Results for point defects in crystals that contain oxygen: change in volume per atom and substitution energy

The following table holds results for 18 point defects in crystals that contain oxygen, namely their change in volume per atom and substitution energy. These were computed with SevenNet-0+D3(BJ) in SevenNet.

```
crystal    crystal structure                                                             defect  change in volume (%)  substitution energy (eV)
BiSbO4                  Cmmm                                          N-doped, cell of 24 atoms                  -0.7                      3.93
TaNbO5                    Pm                                          H-doped, cell of 28 atoms                  -0.4                      3.60
NaLiNb2O6                 R3                                          H-doped, cell of 40 atoms                  -0.3                      3.54
Ca2SnO4                 Pbam                                          H-doped, cell of 56 atoms                   0.1                      4.34
Ta2O5                   Cmmm                                         Nb-doped, cell of 28 atoms                   0.2                      1.23
La2O3                  P-3m1                                          F-doped, cell of 30 atoms                   0.5                     -0.18
In2Si2O7                C2/m                                         Sb-doped, cell of 55 atoms                   0.5                      1.27
Cu2GeO4             I4_1/amd                                          F-doped, cell of 28 atoms                   0.6                     -0.86
Sr2HfTiO6               I4/m                                          F-doped, cell of 30 atoms                   0.9                      0.18
K2TaNbO6                 R3m                                         Zr-doped, cell of 40 atoms                   1.8                     -0.69
LaSc2AlO6                 R3                                         Sn-doped, cell of 40 atoms                   1.9                      3.69
BaGeP2O8                C2/m                                         Cl-doped, cell of 36 atoms                   2.1                      2.60
HfSn3O8                 C2/m                                          F-doped, cell of 24 atoms                   2.2                      0.48
InCuO2                  R-3m                                         Cl-doped, cell of 28 atoms                   3.0                      1.61
TiSi2O6                   C2                                          P-doped, cell of 36 atoms                   4.3                      5.72
MgZnO2                 P-4m2  La-doped, +2% biaxial strain in the (001) plane, cell of 32 atoms                   4.7                     -0.10
MgO                rock salt                                         Sn-doped, cell of 32 atoms                   6.4                      6.28
TiO2                P4_2/mnm                                         Ce-doped, cell of 24 atoms                   7.4                     -0.19
```

At 6.28 eV, the substitution energy of Sn-doped MgO is the highest in this set, while F-doped Cu2GeO4 has the lowest substitution energy, -0.86 eV. The values in the table do not show any clear tendency linking the substitution energy with the change in volume per atom.